This memo covers 9 crystals that contain niobium. Their maximum atomic spin moment and degree of spin polarisation near the Fermi level come from r2SCAN calculations run in VASP and are given in the table that follows. Before these calculations, all structures had been relaxed with PBE.

| crystal | structure | max. spin moment of an atom (μB) | degree of spin polarisation (%) |
|---|---|---|---|
| TaNbCoRu5 | Pmm2 | 1.4 | 15.88 |
| NbRuPb2O6 | I4/m | 0.8 | 99.90 |
| NbMn2Al | Heusler | 2.8 | 27.79 |
| NbVWO6 | Cm | 1.8 | 41.14 |
| NbFePb2O6 | P4/mmm | 4.1 | 57.55 |
| Ti2NbPbO6 | R32 | 0.5 | 67.68 |
| Nb3Cr2N5 | C2/m | 2.8 | 15.54 |
| Ba2NbFeO6 | Pmm2 | 4.0 | 63.12 |
| NaNb2FeO6 | P4/mmm | 3.3 | 58.67 |

Of the crystals listed, NbRuPb2O6 has the highest degree of spin polarisation near the Fermi level (99.90 %) and Nb3Cr2N5 has the lowest degree of spin polarisation near the Fermi level (15.54 %). There is no clear connection here between maximum atomic spin moment and degree of spin polarisation near the Fermi level.